Formation energy and volume per atom for a set of crystals that contain antimony

Please find below the formation energy and volume per atom of 13 crystals that contain antimony, which I calculated with PBEsol in Quantum ESPRESSO. Unlike the other columns, the mean atomic mass is taken from the formula rather than from the calculations.

<table>
<tr><th>crystal</th><th>structure</th><th>formation energy (eV/atom)</th><th>volume per atom (Å³)</th><th>mean atomic mass (u)</th></tr>
<tr><td>Bi3Sb2Te5</td><td>R-3m</td><td>−0.05</td><td>31.1</td><td>150.85</td></tr>
<tr><td>Nb3SbO10</td><td>Cm</td><td>−2.30</td><td>14.1</td><td>40.03</td></tr>
<tr><td>TaCd2SbAs4</td><td>Pmm2</td><td>0.13</td><td>27.7</td><td>103.40</td></tr>
<tr><td>In5Sb2As3</td><td>I-4m2</td><td>−0.13</td><td>30.7</td><td>104.24</td></tr>
<tr><td>Ga4Sb3N</td><td>P-43m</td><td>0.04</td><td>23.2</td><td>82.27</td></tr>
<tr><td>Al3Ga3SbN5</td><td>Cm</td><td>−0.52</td><td>13.3</td><td>40.16</td></tr>
<tr><td>Al6Sb5As</td><td>P31m</td><td>−0.16</td><td>28.0</td><td>70.47</td></tr>
<tr><td>TaCdSbO6</td><td>F-43m</td><td>−1.77</td><td>13.3</td><td>56.79</td></tr>
<tr><td>TaSbSe5</td><td>I4mm</td><td>0.10</td><td>44.7</td><td>99.65</td></tr>
<tr><td>Li2CuSb</td><td>Heusler</td><td>−0.28</td><td>15.1</td><td>49.80</td></tr>
<tr><td>Pt7Sb</td><td>Fm-3m</td><td>−0.10</td><td>15.6</td><td>185.92</td></tr>
<tr><td>Al3Sb2P</td><td>P3m1</td><td>−0.20</td><td>26.0</td><td>59.24</td></tr>
<tr><td>Al2Ga2Sb2PN</td><td>P2</td><td>−0.14</td><td>21.0</td><td>60.24</td></tr>
</table>

The highest formation energy belongs to TaCd2SbAs4 (0.13 eV/atom), and the lowest formation energy to Nb3SbO10 (−2.30 eV/atom). The formation energy and the mean atomic mass tend to rise together: crystals with a higher formation energy mostly show a higher mean atomic mass. For TaCd2SbAs4 and Pt7Sb the tendency is reversed. The formation energy is 0.13 eV/atom for TaCd2SbAs4 and −0.10 eV/atom for Pt7Sb, while the mean atomic mass is 103.40 u and 185.92 u, so that the mean atomic mass of TaCd2SbAs4 is lower despite its higher formation energy. Another exception is Ga4Sb3N, whose formation energy of 0.04 eV/atom is higher than that of In5Sb2As3 (−0.13 eV/atom), while its mean atomic mass (82.27 u) is nonetheless lower than the value for In5Sb2As3 (104.24 u).